Table of minimum direct gaps for crystals that contain molybdenum

This table contains 12 crystals that contain molybdenum with their minimum direct gaps, calculated with MS2 in VASP. Input structures: relaxed with rev-vdW-DF2. Unlike the other columns, mean atomic mass does not come from the calculations but from the formula.

```
crystal             mean atomic mass (u)  minimum direct gap (eV)
WMoTe3S (Pmc2_1)                   115.8                     0.86
WMoTe4 (P-6m2)                     131.7                     0.93
MoS2 (P6_3/mmc)                     53.4                     1.68
MoTeSe (P6_3mc)                    100.8                     1.26
W2Mo2Te5Se3 (P3m1)                 119.5                     0.80
Mo4Te3Se5 (Pm)                      96.8                     0.94
WMoSe4 (P-6m2)                      99.3                     1.29
WMoS4 (P-6m2)                       68.0                     1.51
MoSe2 (P6_3/mmc)                    84.6                     1.43
MoTe2 (P6_3/mmc)                   117.0                     1.05
WMoSeS3 (P3m1)                      75.8                     1.65
WMoTe3Se (P3m1)                    123.6                     0.70
```

- Crystals with a larger minimum direct gap tend to have a lower mean atomic mass.
- WMoTe4 departs from the tendency relative to W2Mo2Te5Se3: minimum direct gap 0.93 eV against 0.80 eV, mean atomic mass 131.7 u against 119.5 u. Its mean atomic mass is thus higher although its minimum direct gap is larger.
- Another case: MoTeSe has a larger minimum direct gap than Mo4Te3Se5 (1.26 eV vs. 0.94 eV), while the mean atomic mass of MoTeSe (100.8 u) is higher than that of Mo4Te3Se5 (96.8 u).
- Minimum direct gap is almost equal for WMoTe4 (0.93 eV) and Mo4Te3Se5 (0.94 eV), whereas mean atomic mass is 131.7 u and 96.8 u respectively.
- The largest minimum direct gap in the table is that of MoS2 (1.68 eV), the smallest that of WMoTe3Se (0.70 eV).

These calculations do not show whether all of these crystals can be made. Some exist only on paper.